# Point defects in crystals that contain gallium and their calculated distance to the site's neighbours, change in volume per atom and substitution energy

We used VASP with r2SCAN to calculate the distance to the site's neighbours, change in volume per atom and substitution energy of 8 point defects in crystals that contain gallium, and the table summarizes what came out.

```
crystal     crystal structure                      defect  mean distance to neighbours (Å)  change in volume (%)  substitution energy (eV)
GaInN2                    R3m   C-doped, cell of 28 atoms                             2.08                   0.7                       3.5
Ga5InN6                  P3m1  Hg-doped, cell of 36 atoms                             2.26                   2.1                       4.9
Al4Ga2P3N3               P3m1  In-doped, cell of 48 atoms                             2.42                   1.1                       1.3
GaB2As3                  P3m1  Cd-doped, cell of 48 atoms                             2.47                   2.8                       1.1
Al3Ga4As7                 R3m  Sn-doped, cell of 42 atoms                             2.57                   1.2                       2.1
GaMo3                   Pm-3n  Li-doped, cell of 32 atoms                             2.74                  -0.4                       1.9
GaIn3As4                  R3m  Pb-doped, cell of 32 atoms                             2.78                   2.6                       1.1
YGa3               Cu3Au type  La-doped, cell of 32 atoms                             3.07                   1.9                       0.4
```

- The highest substitution energy in the table belongs to Hg-doped Ga5InN6, at 4.9 eV, while La-doped YGa3 has the lowest, at 0.4 eV.
- The distance to the site's neighbours and the substitution energy broadly move in opposite directions: a larger distance to the site's neighbours usually comes with a lower substitution energy.
- A counterexample is Sn-doped Al3Ga4As7, whose distance to the site's neighbours (2.57 Å) is larger than that of In-doped Al4Ga2P3N3 (2.42 Å) but whose substitution energy (2.1 eV) is higher than the value for In-doped Al4Ga2P3N3 (1.3 eV).